The table lists 7 films that contain aluminium. For each, it gives the mean nearest-neighbour distance and surface energy. The values were calculated with PET-OMAD-S+D3(BJ) in UPET.

```
crystal	crystal structure	film	mean nearest-neighbour distance (Å)	surface energy (J/m²)
AlIn2SbAs2(100)	Imm2	4.4 Å	2.54	0.70
Al2InSb3(11-20)	P3m1	8.8 Å	2.67	0.76
Al2GaIn2As5(11-20)	R3m	4.1 Å	2.47	0.77
AlIn2AsP2(11-20)	P3m1	4.1 Å	2.42	0.81
GaAlSb2(110)	I-42d	17.4 Å	2.62	0.82
AlGaO3(0001)	R-3	17.7 Å	1.86	1.55
GaAlN2(10-10)	R-3m	3.4 Å	1.91	2.63
```

We saw a tendency in the table. Where the mean nearest-neighbour distance was larger, the surface energy was mostly lower. Compare GaAlSb2(110) with Al2GaIn2As5(11-20). The mean nearest-neighbour distance of GaAlSb2(110) was 2.62 Å, that of Al2GaIn2As5(11-20) was 2.47 Å. The surface energy came to 0.82 J/m² and 0.77 J/m². So the surface energy of GaAlSb2(110) was higher, against the tendency.